### Crystals of space group P3m1 that contain selenium: calculated effective electron mass, effective hole mass and band gap

This memo covers 11 crystals of space group P3m1 that contain selenium. Their effective electron mass, effective hole mass and band gap come from PBE calculations run in CP2K and are given in the table that follows. Before these calculations, all structures had been relaxed with PBEsol. The mean atomic mass is listed for reference only. It is taken from the formula and was not calculated.

| crystal | electron mass (mₑ) | hole mass (mₑ) | band gap (eV) | mean atomic mass (u) |
|---|---|---|---|---|
| MgZnSe2 | 0.130 | 0.337 | 1.628 | 61.9 |
| Mg8SeS7 | 0.247 | 0.686 | 2.624 | 31.1 |
| Hg2Pb2SeS3 | 0.134 | 0.227 | 0.341 | 123.8 |
| ZnCdTeSe | 0.081 | 0.195 | 0.773 | 96.1 |
| Zn6Cd2Se3S5 | 0.130 | 0.397 | 0.878 | 63.4 |
| MgZnCd4Te4Se2 | 0.079 | 0.217 | 0.564 | 100.6 |
| ZnCd2SeS2 | 0.112 | 0.320 | 0.711 | 72.2 |
| ZnSnSe2 | 0.374 | 0.358 | 0.319 | 85.5 |
| Zn6Te5Se | 0.116 | 0.228 | 0.731 | 92.4 |
| MgCd2Te2Se | 0.097 | 0.252 | 0.638 | 97.2 |
| MgCd4Hg3Se4S4 | 0.054 | 0.146 | 0.370 | 95.0 |

In most rows, a larger effective hole mass is paired with a larger effective electron mass. Treat this as a tendency, not a rule. When ZnCd2SeS2 and Hg2Pb2SeS3 are compared, the tendency is reversed: ZnCd2SeS2 has the larger effective hole mass, 0.320 mₑ against 0.227 mₑ, yet its effective electron mass is smaller, 0.112 mₑ against 0.134 mₑ. With PBE, calculated band gaps are usually lower than those measured.